Crystals of space group Amm2 and their calculated density and mean nearest-neighbour distance

UPET 0.3.1 calculations at the PET-OMAD-S level were carried out for 18 crystals of space group Amm2, and the resulting density and mean nearest-neighbour distance are tabulated below.

```
crystal      density (g/cm³)  mean nearest-neighbour distance (Å)
Zr2TiMoSi8               5.1                               2.5221
Ag7Au2Sn3               11.1                               2.8724
Ga4AsP3                  4.5                               2.3642
Ca2GaPb                  5.3                               3.0177
Ca4InAuN2                5.1                               2.4667
NbWSi4                   7.7                               2.5831
HfTi3N2                  7.6                               2.0896
LiY3Mg3Ag2               4.4                               2.8992
Ni3Pd2PtSi3             10.0                               2.3466
HfSi3C4                  5.5                               1.9217
B8SbAsP6                 3.9                               1.9740
Ta3W3B2P2               14.9                               2.3276
AlGa2SbP4                4.1                               2.3827
Zn3AlPt3Sn              12.6                               2.5889
WSnO5                    6.5                               1.9008
ZrTi2WN2                 8.6                               2.0622
AlB3Sb2P2                4.6                               2.1186
Ge7Sn                    5.4                               2.4791
```

Among the crystals listed, Ta3W3B2P2 has the highest density, at 14.9 g/cm³, and B8SbAsP6 the lowest, at 3.9 g/cm³. No systematic connection is found between the density and the mean nearest-neighbour distance of the crystals listed. The mean density amounts to 4.2 g/cm³ among the 3 crystals that contain antimony and to 7.6 g/cm³ among the rest.